**Crystals of four elements and their calculated maximum atomic spin moments**

For 17 crystals of four elements, I computed the maximum atomic spin moments with VASP 6.6.1 at the HSE06 level, and the results are collected in the following table. The structures used here had previously been relaxed with PBEsol. The column of mean atomic masses is derived from the formulas alone. These calculations say nothing about whether every crystal listed can be made, and some exist only on paper.

| crystal | max. spin moment of an atom (μB) | mean atomic mass (u) |
|---|---|---|
| AlFeBi2S6 (R3) | 3.89 | 69 |
| Gd4BiSbS4 (P4/mmm) | 6.88 | 109 |
| NbVCr2O8 (Pmmm) | 2.81 | 31 |
| NaMn3CrO8 (P-1) | 2.98 | 28 |
| CoCu2SnS4 (Fmm2) | 2.41 | 54 |
| Li2MnAlO4 (Pmn2_1) | 3.67 | 20 |
| La2AlFeO6 (Fm-3m) | 4.18 | 46 |
| Sr2RuSnO6 (I4/m) | 1.57 | 49 |
| ZrCuWO6 (P4_2nm) | 0.78 | 48 |
| Sr2CoWO6 (Fm-3m) | 2.72 | 51 |
| SrLiTiH6 (F-43m) | 0.81 | 16 |
| GdYCuO4 (Cmcm) | 6.84 | 53 |
| BaNbFe2O6 (R3) | 4.10 | 44 |
| ZrHfV2S8 (P1) | 1.37 | 52 |
| BaHfFe2O6 (R3) | 4.12 | 52 |
| CeZnSbO (P4/nmm) | 0.96 | 86 |
| Zr2HfTiS8 (Pmm2) | 0.12 | 55 |

Across this set, the maximum atomic spin moment gives no reliable indication of the mean atomic mass.